Calculations with PBE+U in VASP 6.6.1 give the volume per atom and maximum atomic spin moment of the 6 crystals of space group P4_12_12 collected in the table.

```
crystal	volume per atom (Å³)	max. spin moment of an atom (μB)
EuPt2Se3	26.79	6.75
InCoO2	15.43	2.64
VAgO2	15.44	1.89
EuPt2SeS2	27.07	6.75
EuPt2S3	23.48	6.74
NaFeO2	14.50	4.13
```

The largest volume per atom in the table belongs to EuPt2SeS2, at 27.07 Å³, and the smallest to NaFeO2, at 14.50 Å³. On the whole, the volume per atom is larger where the maximum atomic spin moment is larger, though the tendency is not without exceptions. An exception is NaFeO2: its maximum atomic spin moment is larger than that of VAgO2 (4.13 μB against 1.89 μB), yet its volume per atom is smaller (14.50 Å³ against 15.44 Å³). Averaged over the 3 crystals that contain oxygen, the volume per atom is 15.12 Å³. Over the remaining crystals it is 25.78 Å³.